Calculated minimum optical phonon frequency, formation energy and maximum zone-centre phonon frequency without LO shift for crystals of space group I422

Calculated minimum optical phonon frequency, formation energy and maximum zone-centre phonon frequency without LO shift of 7 crystals of space group I422 (PET-OMat-S, UPET 0.3.1).

```json
[
  {"crystal": "Pd4BC", "min. optical phonon at Γ (cm⁻¹)": -191, "formation energy (eV/atom)": 0.381, "max. phonon at Γ, no LO shift (cm⁻¹)": 225},
  {"crystal": "CuPt4Ir", "min. optical phonon at Γ (cm⁻¹)": -33, "formation energy (eV/atom)": 0.237, "max. phonon at Γ, no LO shift (cm⁻¹)": 314},
  {"crystal": "Sb2Se8I", "min. optical phonon at Γ (cm⁻¹)": -70, "formation energy (eV/atom)": 0.045, "max. phonon at Γ, no LO shift (cm⁻¹)": 168},
  {"crystal": "ScNbPb4", "min. optical phonon at Γ (cm⁻¹)": 51, "formation energy (eV/atom)": 0.027, "max. phonon at Γ, no LO shift (cm⁻¹)": 226},
  {"crystal": "In4CuAu", "min. optical phonon at Γ (cm⁻¹)": 33, "formation energy (eV/atom)": -0.077, "max. phonon at Γ, no LO shift (cm⁻¹)": 155},
  {"crystal": "ScNbGe4", "min. optical phonon at Γ (cm⁻¹)": 76, "formation energy (eV/atom)": -0.162, "max. phonon at Γ, no LO shift (cm⁻¹)": 318},
  {"crystal": "ScNbSn4", "min. optical phonon at Γ (cm⁻¹)": 64, "formation energy (eV/atom)": -0.200, "max. phonon at Γ, no LO shift (cm⁻¹)": 267}
]
```

On the whole, the formation energy is lower where the minimum optical phonon frequency is higher. The trend does not hold for CuPt4Ir and Sb2Se8I. CuPt4Ir has the higher minimum optical phonon frequency, -33 cm⁻¹ against -70 cm⁻¹, but its formation energy is higher, 0.237 eV/atom against 0.045 eV/atom. Of all entries, Pd4BC has the highest formation energy and ScNbSn4 the lowest formation energy, at 0.381 eV/atom and -0.200 eV/atom. The table gives imaginary frequencies as negative values. Any such value means that the structure is not stable in this form.